Change in volume per atom, substitution energy and distance to the site's neighbours of scandium-doped crystals, computed values

The change in volume per atom, substitution energy and distance to the site's neighbours of the 7 scandium-doped crystals in the following table are calculated values, obtained with PET-OMat-S as implemented in UPET.

```
crystal    crystal structure                      defect  change in volume (%)  substitution energy (eV)  mean distance to neighbours (Å)
K2NaAlF6               Fm-3m  Sc-doped, cell of 40 atoms                 3.718                      -1.1                            2.012
MnRu2Sb              Heusler  Sc-doped, cell of 32 atoms                 0.828                      -1.8                            2.745
TiTaNb2C4               P2/m  Sc-doped, cell of 32 atoms                 0.409                      -0.3                            2.260
CaPtSi3                 I4mm  Sc-doped, cell of 25 atoms                -1.500                       0.4                            3.241
ZrMo2            cubic Laves  Sc-doped, cell of 24 atoms                -0.148                       0.4                            3.186
HfSi2                   Cmcm  Sc-doped, cell of 30 atoms                 0.158                      -0.1                            2.795
YCu4Au                 F-43m  Sc-doped, cell of 24 atoms                -1.543                       0.2                            2.929
```

In general, a larger change in volume per atom goes along with a smaller distance to the site's neighbours in this set. This is not without exceptions. Sc-doped MnRu2Sb, whose change in volume per atom of 0.828 % is larger than that of Sc-doped TiTaNb2C4 (0.409 %), has a distance to the site's neighbours of 2.745 Å, which is larger than the 2.260 Å of Sc-doped TiTaNb2C4. Of all the crystals in the table, Sc-doped K2NaAlF6 shows the largest change in volume per atom (3.718 %) and Sc-doped YCu4Au the smallest (-1.543 %).